### Calculated band gap and effective hole mass for crystals of four elements

The table below covers 8 crystals of four elements and gives the band gap and effective hole mass of each. revPBE calculations in SIESTA 5.4.2 supply every value.

```
crystal     structure  band gap (eV)  hole mass (mₑ)
Ti2SiPb3O9     P4/mmm           1.24           0.462
RbLiTa2O6        Amm2           2.56           1.614
LaCuAsCl          R3m           1.94           1.686
AlGaIn4N6          Cm           0.35           0.151
LaCuSbCl          R3m           1.59           1.804
Zr2GeSnO8       I-42m           1.94           2.189
LuYTa2O8           P2           4.10           2.829
Mg2ZnCdSe4         Pm           1.70           0.422
```

The band gap and the effective hole mass tend to rise together: a larger band gap usually comes with a larger effective hole mass. RbLiTa2O6 breaks the pattern relative to LaCuSbCl. Its band gap is larger (2.56 eV against 1.59 eV), while its effective hole mass is smaller (1.614 mₑ against 1.804 mₑ). At 4.10 eV, the band gap of LuYTa2O8 is the largest in the table. AlGaIn4N6 sits at the other end with 0.35 eV.